Calculated band gap and electron affinity of single layers

Shown below are 9 single layers with their band gap and electron affinity. All values were calculated with PBE+D3(BJ) using the unnamed code.

<table>
<tr><th>crystal</th><th>band gap (eV)</th><th>electron affinity (eV)</th></tr>
<tr><td>MgAl2H8</td><td>4.682</td><td>3.1</td></tr>
<tr><td>ZnH2O2</td><td>2.323</td><td>1.6</td></tr>
<tr><td>GeAsSe</td><td>1.901</td><td>3.7</td></tr>
<tr><td>MgAu2SiS4</td><td>1.871</td><td>3.4</td></tr>
<tr><td>Au2SO4</td><td>1.699</td><td>4.1</td></tr>
<tr><td>Cu2WS4</td><td>1.615</td><td>4.0</td></tr>
<tr><td>Sb2TeSeS</td><td>0.929</td><td>4.7</td></tr>
<tr><td>ZrHf2Se6</td><td>0.453</td><td>5.0</td></tr>
<tr><td>ZrTiSnSe6</td><td>0.208</td><td>5.4</td></tr>
</table>

Of the crystals in the table, ZrTiSnSe6 has the largest electron affinity at 5.4 eV, and ZnH2O2 has the smallest, at 1.6 eV. As a rule, a larger electron affinity goes with a smaller band gap, though the pattern is not strict. MgAl2H8 and ZnH2O2 go against this tendency. The electron affinity of MgAl2H8 is larger (3.1 eV against 1.6 eV), while its band gap is larger: 4.682 eV against 2.323 eV.